**Calculated density and mean nearest-neighbour distance for crystals that contain iodine**

Here are 8 crystals that contain iodine. The columns show density and mean nearest-neighbour distance. These are calculated values. The method is SevenNet-l3i5, and the program is SevenNet 0.13.0. The mean atomic mass is known from the formula alone. The calculations do not produce it.

```
crystal    structure  density (g/cm³)  mean nearest-neighbour distance (Å)  mean atomic mass (u)
CsI        CsCl type            4.232                                4.046                 129.9
Rb2SnI6        Fm-3m            4.158                                3.193                 116.8
CsIBr2          R-3m            4.019                                3.009                 104.9
CsAuI3        I4/mmm            5.321                                2.996                 142.1
VCr2As2I2       C2/m            5.565                                2.617                  79.8
AlCu2IN2       I-4m2            6.212                                2.151                  51.5
LiNiIO6         P312            4.607                                1.943                  32.1
AgIO4          I-42m            4.644                                1.908                  49.8
```

The top value of the mean nearest-neighbour distance belongs to CsI: 4.046 Å. The bottom value belongs to AgIO4: 1.908 Å. The mean nearest-neighbour distance tends to follow the mean atomic mass. Crystals whose mean atomic mass is higher mostly have a mean nearest-neighbour distance that is larger. An exception is CsAuI3 compared with Rb2SnI6. Its mean atomic mass is higher: 142.1 u versus 116.8 u. Its mean nearest-neighbour distance is smaller: 2.996 Å versus 3.193 Å.